### Gap between filled and empty levels and maximum atomic spin moment of point defects in crystals that contain tungsten

Below are the gap between filled and empty levels and maximum atomic spin moment of 6 point defects in crystals that contain tungsten. All values come from r2SCAN calculations run in the unnamed plane-wave code. All calculations use crystal structures relaxed previously with PBEsol.

```
crystal   crystal structure                                      defect  gap between filled and empty levels (eV)  max. spin moment of an atom (μB)
WMoO6                  P4cc                   V-doped, cell of 32 atoms                                     0.000                               0.2
CsNbWO6                Imma  O vacancy (next to 2 Nb), cell of 35 atoms                                     0.000                               0.2
Na6WSnO8                 P2  Na vacancy (site 2 of 6), cell of 31 atoms                                     0.000                               0.3
GaCuW2O8                 P2            H interstitial, cell of 25 atoms                                     0.110                               0.4
Ba2CaWO6               I4/m            F interstitial, cell of 31 atoms                                     1.898                               0.5
Na2WO4               spinel                 W vacancy, cell of 55 atoms                                     2.462                               1.4
```

Crystals with a larger maximum atomic spin moment mostly have a larger gap between filled and empty levels as well.